Films that contain zirconium: surface energy and mean nearest-neighbour distance

A table of 13 films that contain zirconium is given below, with the surface energy and mean nearest-neighbour distance of each. These quantities were computed with MACE-MPA-0, and MACE was used for the calculations.

```json
[
  {"crystal": "ZrSi(010)", "crystal structure": "Cmcm", "film": "19.9 Å", "surface energy (J/m²)": 1.9, "mean nearest-neighbour distance (Å)": 2.60},
  {"crystal": "Zr3TiN2(010)", "crystal structure": "Amm2", "film": "7.7 Å", "surface energy (J/m²)": 2.0, "mean nearest-neighbour distance (Å)": 2.16},
  {"crystal": "CaZrSi2(010)", "crystal structure": "Amm2", "film": "10.2 Å", "surface energy (J/m²)": 1.4, "mean nearest-neighbour distance (Å)": 2.64},
  {"crystal": "ZrHfO4(010)", "crystal structure": "Pc", "film": "15.7 Å", "surface energy (J/m²)": 1.0, "mean nearest-neighbour distance (Å)": 2.02},
  {"crystal": "ZrSO(001)", "crystal structure": "P2_13", "film": "5.7 Å", "surface energy (J/m²)": 1.2, "mean nearest-neighbour distance (Å)": 2.12},
  {"crystal": "Zr2Ni(101)", "crystal structure": "I4/mcm", "film": "10.2 Å", "surface energy (J/m²)": 1.7, "mean nearest-neighbour distance (Å)": 2.65},
  {"crystal": "ZrO(10-11)", "crystal structure": "P-62m", "film": "7.8 Å", "surface energy (J/m²)": 0.9, "mean nearest-neighbour distance (Å)": 2.16},
  {"crystal": "Zr2VN3(010)", "crystal structure": "Immm", "film": "6.7 Å", "surface energy (J/m²)": 1.4, "mean nearest-neighbour distance (Å)": 2.17},
  {"crystal": "Zr2HfN3(010)", "crystal structure": "C2/m", "film": "14.4 Å", "surface energy (J/m²)": 2.5, "mean nearest-neighbour distance (Å)": 2.22},
  {"crystal": "ZrHfN2(110)", "crystal structure": "P4/mmm", "film": "9.1 Å", "surface energy (J/m²)": 1.4, "mean nearest-neighbour distance (Å)": 2.21},
  {"crystal": "CaZrCo4Si4(010)", "crystal structure": "C2/m", "film": "3.8 Å", "surface energy (J/m²)": 1.9, "mean nearest-neighbour distance (Å)": 2.32},
  {"crystal": "ZrNb2CN2(010)", "crystal structure": "Immm", "film": "4.5 Å", "surface energy (J/m²)": 1.6, "mean nearest-neighbour distance (Å)": 2.18},
  {"crystal": "ZrGeTe(100)", "crystal structure": "P4/nmm", "film": "3.8 Å", "surface energy (J/m²)": 0.7, "mean nearest-neighbour distance (Å)": 2.79}
]
```

The surface energy does not follow the mean nearest-neighbour distance in any clear way for the crystals listed here.